Crystals of 5 elements: shear modulus, Debye temperature and longitudinal speed of sound

We calculated the shear modulus, Debye temperature and longitudinal speed of sound of 15 crystals of 5 elements. The method was PBEsol, and the program was the unnamed code.

| crystal | structure | shear modulus (GPa) | elastic Debye temperature (K) | longitudinal speed of sound (km/s) |
|---|---|---|---|---|
| Ti3Al3CoIr2Ru3 | Imm2 | 136.24 | 513.7 | 6.467 |
| ScAlGaInO6 | R3 | 89.74 | 610.2 | 7.576 |
| ScGaSiGeO7 | P1 | 62.53 | 561.4 | 7.272 |
| Li4TaV2BiO12 | R3 | 52.42 | 460.0 | 5.483 |
| BeCu2SiSeS3 | Cm | 40.91 | 406.6 | 5.939 |
| AlGaInAsP2 | Cm | 39.41 | 356.5 | 5.445 |
| Al3InSbAsP2 | Pmm2 | 35.50 | 346.2 | 5.460 |
| AlGa3GeSb2Te | Cm | 29.97 | 264.9 | 4.231 |
| MgZnSi2Sb2As2 | C2 | 28.11 | 285.1 | 4.631 |
| AlTlCu2SeS3 | P1 | 26.47 | 270.5 | 4.490 |
| Zn3In3As2PTe3 | Cm | 25.34 | 235.3 | 3.981 |
| Zn2AlAgS2O2 | Fmm2 | 24.67 | 304.6 | 5.120 |
| ZnAg2GeTe2Se2 | P1 | 17.37 | 191.2 | 3.560 |
| Ag2HgSnTe3S | Cc | 13.50 | 155.1 | 3.155 |
| Cs4Ca4SbAs2P | I4mm | 10.33 | 165.8 | 3.031 |

Sorting by Debye temperature roughly sorts the crystals by longitudinal speed of sound as well. Where the Debye temperature is higher, the longitudinal speed of sound is usually higher. An example against the trend is Li4TaV2BiO12. Its Debye temperature of 460.0 K exceeds the 406.6 K of BeCu2SiSeS3. Its longitudinal speed of sound of 5.483 km/s is nonetheless lower than that of BeCu2SiSeS3, which is 5.939 km/s.

Of all crystals listed, ScAlGaInO6 has the highest longitudinal speed of sound (7.576 km/s). Cs4Ca4SbAs2P has the lowest longitudinal speed of sound (3.031 km/s). 4 crystals in the table contain tellurium. Their mean longitudinal speed of sound is 3.732 km/s. The remaining crystals average 5.538 km/s.